Density and mean nearest-neighbour distance of crystals that contain titanium

For 6 crystals that contain titanium, the density and mean nearest-neighbour distance were calculated with PET-OMat-S, using UPET, and the results are collected in the following table. The column of mean atomic mass is obtained from the formula of each crystal rather than from the calculations.

```
crystal	structure	density (g/cm³)	mean atomic mass (u)	mean nearest-neighbour distance (Å)
TiGeO4	Cmmm	5.0	30.7	1.93
HfTi3N4	Cmmm	7.7	47.3	2.15
TiAlNi	Amm2	5.3	44.5	2.51
TiAl	P-6m2	3.7	37.4	2.82
YTiGe	P4/nmm	5.5	69.8	2.83
TiNb	P3m1	6.5	70.4	2.89
```

At the extremes of the table are TiNb, whose mean nearest-neighbour distance of 2.89 Å is the largest mean nearest-neighbour distance listed, and TiGeO4, whose mean nearest-neighbour distance of 1.93 Å is the smallest mean nearest-neighbour distance. The mean nearest-neighbour distance and the mean atomic mass rise together in most cases, though not in every pair of crystals. TiAl departs from this tendency. Its mean nearest-neighbour distance is larger than that of HfTi3N4 (2.82 Å against 2.15 Å), yet its mean atomic mass is lower (37.4 u against 47.3 u). A similar mean nearest-neighbour distance does not guarantee a similar mean atomic mass: TiAl and YTiGe, at 2.82 Å and 2.83 Å, have a mean atomic mass of 37.4 u and 69.8 u respectively.